**On the lattice parameter b, density and lattice parameter a of crystals of space group Fmmm that contain nickel**

This section turns to 7 crystals of space group Fmmm that contain nickel, whose lattice parameter b, density and lattice parameter a were computed with r2SCAN as implemented in the unnamed code and are listed in the table that follows. The mean atomic mass requires no calculation, since it is fixed by the chemical formula alone.

\begin{tabular}{lrrrr}
\hline
crystal & b (Å) & density (g/cm³) & a (Å) & mean atomic mass (u) \\
\hline
NiCu3O4 & 5.798 & 6.210 & 5.674 & 39 \\
Ni3CuO4 & 5.729 & 6.350 & 5.546 & 38 \\
Al6NiRh3IrRu & 8.338 & 8.742 & 5.996 & 69 \\
MnFe4Co6Ni4Pd & 7.377 & 8.799 & 6.763 & 61 \\
Fe2Co3Ni3 & 7.116 & 8.830 & 7.002 & 58 \\
MnCoNiW & 7.457 & 12.740 & 4.991 & 89 \\
Al2Ni3Pt3 & 7.577 & 13.012 & 7.152 & 102 \\
\hline
\end{tabular}

Within this set, Al6NiRh3IrRu has the largest lattice parameter b, at 8.338 Å, whereas Ni3CuO4 has the smallest lattice parameter b, at 5.729 Å. On the whole, crystals with a higher mean atomic mass also tend to have a larger lattice parameter b, although the tendency is not without exceptions. MnCoNiW runs against this tendency: its mean atomic mass of 89 u is higher than that of Al6NiRh3IrRu (69 u), yet its lattice parameter b, 7.457 Å, is smaller than the 8.338 Å found for Al6NiRh3IrRu.